The table lists band gap and electronic permittivity for 6 crystals that contain lithium, calculated with PBEsol in VASP 6.6.1.

```json
[
  {"crystal": "Li2SnF6", "structure": "P-31m", "band gap (eV)": 5.1, "electronic relative permittivity": 2.3},
  {"crystal": "Li8TeS3", "structure": "Pm-3m", "band gap (eV)": 2.4, "electronic relative permittivity": 4.3},
  {"crystal": "Li2GeTeO6", "structure": "R3", "band gap (eV)": 3.2, "electronic relative permittivity": 3.6},
  {"crystal": "Li3ClO", "structure": "Pm-3m", "band gap (eV)": 4.7, "electronic relative permittivity": 3.2},
  {"crystal": "Li2ZrWO6", "structure": "P4/m", "band gap (eV)": 2.1, "electronic relative permittivity": 5.7},
  {"crystal": "Li2VCuS4", "structure": "P-42m", "band gap (eV)": 1.2, "electronic relative permittivity": 4.3}
]
```

Of all entries, Li2SnF6 has the largest band gap (5.1 eV) and Li2VCuS4 the smallest (1.2 eV). The band gap is mostly smaller where the electronic permittivity is higher. Against this tendency, the electronic permittivity of Li2ZrWO6 exceeds that of Li2VCuS4 (5.7 against 4.3), while its band gap is larger: 2.1 eV against 1.2 eV.